Below are calculated values of substitution energy and change in volume per atom for 6 point defects in crystals that contain platinum. The calculations used PBE+D3(BJ) in VASP.

```
crystal    crystal structure                      defect  substitution energy (eV)  change in volume (%)
HfPtSe2S2                 Pm   P-doped, cell of 24 atoms                       1.7                -1.482
Pt4Te3Se5               P3m1  As-doped, cell of 36 atoms                       0.2                -0.835
ZrPtSe4                P-3m1  Al-doped, cell of 24 atoms                      -0.7                -0.018
PdPtTe2S2                 Pm  Br-doped, cell of 24 atoms                       0.2                 0.768
Pt3Se5S                 P3m1  Cl-doped, cell of 36 atoms                       0.5                 1.128
PtSe2              CdI2 type  Bi-doped, cell of 27 atoms                       0.3                 2.971
```

P-doped HfPtSe2S2 has the highest substitution energy in the table, at 1.7 eV. Al-doped ZrPtSe4 has the lowest, at -0.7 eV. These data show no clear trend of substitution energy with change in volume per atom. The 3 crystals that contain sulfur have a mean substitution energy of 0.8 eV. The others have a mean of -0.1 eV.

The defects are neutral. Their energies are for atoms exchanged with the pure elements.